The mean nearest-neighbour distance and elastic constant C33 of 8 crystals that contain carbon were computed at the PET-MAD-S 1.6 level with UPET. The table below gives the results.

| crystal | mean nearest-neighbour distance (Å) | C33 (GPa) |
|---|---|---|
| LiHgC12 (P6/mmm) | 1.662 | 11.16 |
| LuYAl4C4 (P4/m) | 2.081 | 106.39 |
| HfSiC2 (R3m) | 1.958 | 334.83 |
| TaSi2C3 (P3m1) | 1.922 | 461.32 |
| Nb2Mo2CN3 (P3m1) | 2.178 | 571.02 |
| TaNbCN (P321) | 2.106 | 605.51 |
| Hf2WCN2 (P3m1) | 2.234 | 647.60 |
| TaW3CN3 (P3m1) | 2.174 | 660.40 |

Of all entries, Hf2WCN2 gave the largest mean nearest-neighbour distance (2.234 Å) and LiHgC12 the smallest (1.662 Å). A higher elastic constant C33 tended to go with a larger mean nearest-neighbour distance. TaSi2C3 (elastic constant C33 461.32 GPa, mean nearest-neighbour distance 1.922 Å) and LuYAl4C4 (elastic constant C33 106.39 GPa, mean nearest-neighbour distance 2.081 Å) did not fit: the crystal with the higher elastic constant C33 had the smaller mean nearest-neighbour distance.